Listed here are 9 crystals that contain calcium with their mean nearest-neighbour distance, density and band gap. The values come from calculations with LDA, run in CP2K 2026.2.

```
crystal           mean nearest-neighbour distance (Å)  density (g/cm³)  band gap (eV)
Ca2Sb (I4/mmm)                                  3.132              3.8           0.00
CaMg2Te3 (P-3m1)                                2.982              4.8           0.89
Ca5Si3 (I4/mcm)                                 2.879              2.3           0.00
Ca2SbCl (P3m1)                                  2.836              3.1           1.20
CaS (rock salt)                                 2.797              2.7           2.11
CaMg3Se4 (Cm)                                   2.585              3.2           2.30
Ca2MgN2 (Cc)                                    2.196              2.8           0.98
CaAs2O6 (P-31m)                                 1.895              4.7           3.56
K2CaC2O6 (R-3m)                                 1.647              2.8           4.32
```

In this set the mean nearest-neighbour distance is largest for Ca2Sb (3.132 Å) and smallest for K2CaC2O6 (1.647 Å). The mean nearest-neighbour distance and the band gap mostly move in opposite directions in this table. CaS runs against this tendency: its mean nearest-neighbour distance of 2.797 Å is larger than that of Ca2MgN2 (2.196 Å), yet its band gap, 2.11 eV, is larger than the 0.98 eV of Ca2MgN2.